## Computed net spin moment per atom and density of states near the Fermi level of films that contain antimony

This table holds 15 films that contain antimony. Its columns give the net spin moment per atom and density of states near the Fermi level. All values came from PBEsol calculations in GPAW 26.7.0.

```json
[
  {"crystal": "ScTiFe2Sb2(110)", "crystal structure": "–", "film": "8 Å, Sc at the surface", "net moment per atom (μB)": 0.11, "DOS within 0.2 eV of the Fermi level (states/eV per atom)": 1.039},
  {"crystal": "LuTi2Ge2Sb(100)", "crystal structure": "–", "film": "7 Å, Lu at the surface", "net moment per atom (μB)": 0.13, "DOS within 0.2 eV of the Fermi level (states/eV per atom)": 0.842},
  {"crystal": "TiZnFe2Sb2(110)", "crystal structure": "–", "film": "8 Å, Zn at the surface", "net moment per atom (μB)": 0.17, "DOS within 0.2 eV of the Fermi level (states/eV per atom)": 0.916},
  {"crystal": "VSb2(101)", "crystal structure": "I4/mcm", "film": "6.3 Å", "net moment per atom (μB)": 0.26, "DOS within 0.2 eV of the Fermi level (states/eV per atom)": 0.762},
  {"crystal": "TiFeSb(110)", "crystal structure": "–", "film": "8 Å, Ti at the surface", "net moment per atom (μB)": 0.31, "DOS within 0.2 eV of the Fermi level (states/eV per atom)": 0.822},
  {"crystal": "CoSb2O6(100)", "crystal structure": "P4_2/mnm", "film": "9.3 Å", "net moment per atom (μB)": 0.34, "DOS within 0.2 eV of the Fermi level (states/eV per atom)": 0.252},
  {"crystal": "Co2Sb(100)", "crystal structure": "P4/nmm", "film": "9.3 Å", "net moment per atom (μB)": 0.68, "DOS within 0.2 eV of the Fermi level (states/eV per atom)": 1.319},
  {"crystal": "CrPtSb2(10-10)", "crystal structure": "P-3m1", "film": "10.7 Å", "net moment per atom (μB)": 0.80, "DOS within 0.2 eV of the Fermi level (states/eV per atom)": 0.499},
  {"crystal": "RbMnSb(100)", "crystal structure": "P4/nmm", "film": "6.9 Å", "net moment per atom (μB)": 1.00, "DOS within 0.2 eV of the Fermi level (states/eV per atom)": 0.586},
  {"crystal": "CrSb2(001)", "crystal structure": "Pnnm", "film": "7.9 Å", "net moment per atom (μB)": 1.06, "DOS within 0.2 eV of the Fermi level (states/eV per atom)": 0.669},
  {"crystal": "Cr3NiSb4(10-10)", "crystal structure": "P-3m1", "film": "6.8 Å", "net moment per atom (μB)": 1.18, "DOS within 0.2 eV of the Fermi level (states/eV per atom)": 0.591},
  {"crystal": "NaMnSb(100)", "crystal structure": "P4/nmm", "film": "10.8 Å", "net moment per atom (μB)": 1.22, "DOS within 0.2 eV of the Fermi level (states/eV per atom)": 0.683},
  {"crystal": "MnNiSb(110)", "crystal structure": "half-Heusler", "film": "10.3 Å", "net moment per atom (μB)": 1.33, "DOS within 0.2 eV of the Fermi level (states/eV per atom)": 0.344},
  {"crystal": "MnPtSb(110)", "crystal structure": "half-Heusler", "film": "8.7 Å", "net moment per atom (μB)": 1.34, "DOS within 0.2 eV of the Fermi level (states/eV per atom)": 0.347},
  {"crystal": "Cr2SbTe(11-20)", "crystal structure": "P-6m2", "film": "6.0 Å", "net moment per atom (μB)": 1.64, "DOS within 0.2 eV of the Fermi level (states/eV per atom)": 0.573}
]
```

The largest net spin moment per atom belonged to Cr2SbTe(11-20). It came to 1.64 μB. The smallest belonged to ScTiFe2Sb2(110), at 0.11 μB. A higher density of states near the Fermi level generally went with a smaller net spin moment per atom. This was a tendency, not a strict rule. An exception appeared with NaMnSb(100). Its density of states near the Fermi level of 0.683 states/eV per atom exceeded the 0.252 states/eV per atom of CoSb2O6(100). Its net spin moment per atom of 1.22 μB was nonetheless larger than that of CoSb2O6(100), which was 0.34 μB. The mean net spin moment per atom was 0.18 μB for the 4 crystals that contain titanium. It was 0.99 μB for all other crystals.